Calculated formation energy, density and mean nearest-neighbour distance for crystals of three elements

Below you will find formation energy, density and mean nearest-neighbour distance of 9 crystals of three elements. The numbers come from r2SCAN calculations run in VASP. Mean atomic mass is listed for reference only. It comes from the formula, not from the calculations.

```
crystal   structure  mean atomic mass (u)  formation energy (eV/atom)  density (g/cm³)  mean nearest-neighbour distance (Å)
CoPtW2         Pmm2                   155                      0.0189             18.2                                 2.68
Zr2W3Si4       C2/m                    94                     -0.0008              9.9                                 2.61
TaWSi4       P4/nmm                    80                     -0.3352              9.5                                 2.62
La3Cd2Hg      P-3m1                   140                     -0.4477              7.8                                 3.36
ZrNbN2        Fd-3m                    53                     -1.5863              7.8                                 2.24
InBiO3           Cm                    74                     -1.5244              7.6                                 2.09
SrSnP        P4/nmm                    79                     -0.8709              4.6                                 2.66
CaZrO3         Cmcm                    36                     -3.6101              4.5                                 2.16
SrCa2Sb2      P-3m1                    82                     -1.2469              3.7                                 3.19
```

Of all the crystals listed, La3Cd2Hg has the largest mean nearest-neighbour distance (3.36 Å) and InBiO3 the smallest (2.09 Å). In most cases a larger mean nearest-neighbour distance goes along with a higher mean atomic mass. Compare SrSnP with Zr2W3Si4: SrSnP has the larger mean nearest-neighbour distance, 2.66 Å against 2.61 Å, and still its mean atomic mass is lower, 79 u against 94 u.